The table below lists the effective electron mass and effective hole mass of 12 crystals of three elements, calculated at the GLLB-SC level with GPAW. Before these calculations, all structures had been relaxed using PBEsol. Mean atomic masses are taken from the formulae rather than from the calculations.

```
crystal          mean atomic mass (u)  electron mass (mₑ)  hole mass (mₑ)
AlGaO3 (C2/m)                   28.94                 0.4           5.246
HfTiO4 (I4_1md)                 48.39                 1.7           2.374
SrMgF4 (R-3m)                   31.32                 0.6           2.066
Zn3WN4 (Pmc2_1)                 54.50                 0.9           1.693
ScGaN2 (P-4m2)                  35.67                 0.3           1.386
ZnSiO3 (Imm2)                   28.29                 0.4           1.093
Zn3CdO4 (P-43m)                 46.57                 0.2           0.560
Ga3AlN4 (I-42m)                 36.52                 0.2           0.482
Ba4TeS3 (Pm-3m)                 96.64                 0.4           0.468
Zn2CdS3 (I-4m2)                 56.56                 0.2           0.411
ZnGeP2 (I-42d)                  49.99                 0.4           0.217
Cd5Te4Se (I-4)                 115.14                 0.1           0.206
```

- Crystals whose effective hole mass is larger mostly show a larger effective electron mass as well.
- Compare Zn3CdO4 with ZnGeP2: effective hole mass 0.560 mₑ against 0.217 mₑ, effective electron mass 0.2 mₑ against 0.4 mₑ. Here the larger effective hole mass comes with a smaller effective electron mass, contrary to the tendency.
- Another exception concerns AlGaO3 and Zn3WN4. Although AlGaO3 has the larger effective hole mass of the two, 5.246 mₑ as opposed to 1.693 mₑ, its effective electron mass of 0.4 mₑ is smaller than the 0.9 mₑ found for Zn3WN4.
- For the 4 entries that contain oxygen, the mean effective hole mass is 2.318 mₑ. The remaining entries have a mean of 0.866 mₑ.